Computed substitution energy, distance to the site's neighbours and change in volume per atom of selected cadmium-doped crystals

This table collects calculated substitution energy, distance to the site's neighbours and change in volume per atom for 7 cadmium-doped crystals. All values come from PET-OMAD-S calculations carried out in UPET.

```
crystal  crystal structure                      defect  substitution energy (eV)  mean distance to neighbours (Å)  change in volume (%)
In3Ni2               P-3m1  Cd-doped, cell of 30 atoms                     0.217                             2.88                 -0.19
Al4W                    Cm  Cd-doped, cell of 30 atoms                     0.855                             2.82                  1.13
LaMg2          cubic Laves  Cd-doped, cell of 24 atoms                    -0.570                             3.03                 -0.88
InAg3           Cu3Au type  Cd-doped, cell of 32 atoms                    -0.056                             2.92                 -0.35
MgIn7                Fm-3m  Cd-doped, cell of 32 atoms                     0.314                             3.28                  0.29
TiNbAlC              P-6m2  Cd-doped, cell of 32 atoms                     1.105                             2.99                  0.97
Ag3Bi           Cu3Au type  Cd-doped, cell of 32 atoms                    -0.347                             2.94                 -1.45
```

There is a general tendency for the substitution energy to be higher in crystals with a larger change in volume per atom. Compared with Cd-doped TiNbAlC, Cd-doped Al4W has the larger change in volume per atom (1.13 % against 0.97 %) and yet the lower substitution energy (0.855 eV against 1.105 eV).

The defects considered carry no charge, and their energies assume atoms are exchanged with the pure elements.